Calculations with r2SCAN in VASP 6.6.1 give the volume per atom and band gap of the 9 crystals that contain sulfur listed below.

```
crystal      structure  volume per atom (Å³)  band gap (eV)
Hg5SeS4           Imm2                 26.83          0.000
Hg4Te2SeS       P4/mmm                 25.57          0.000
Hg2TeS            Fmmm                 26.47          0.000
Hg6Se5S           P3m1                 29.13          0.000
ZnPbSeS         P4/mmm                 23.04          0.000
ZnCu2SnSeS3         C2                 20.60          0.407
Ga2HgS4          I-42m                 22.65          1.844
TiSnS4          P222_1                 26.95          1.855
Sr2SnS4           Ama2                 27.34          3.075
```

The largest volume per atom belongs to Hg6Se5S (29.13 Å³), the smallest volume per atom to ZnCu2SnSeS3 (20.60 Å³). In this table, the volume per atom and the band gap show no clear relation. With almost equal volumes per atom (26.83 Å³ and 26.95 Å³), Hg5SeS4 and TiSnS4 still differ clearly in band gap, at 0.000 eV and 1.855 eV. Some of the crystals listed exist only on paper. The calculations do not tell which of them can be made.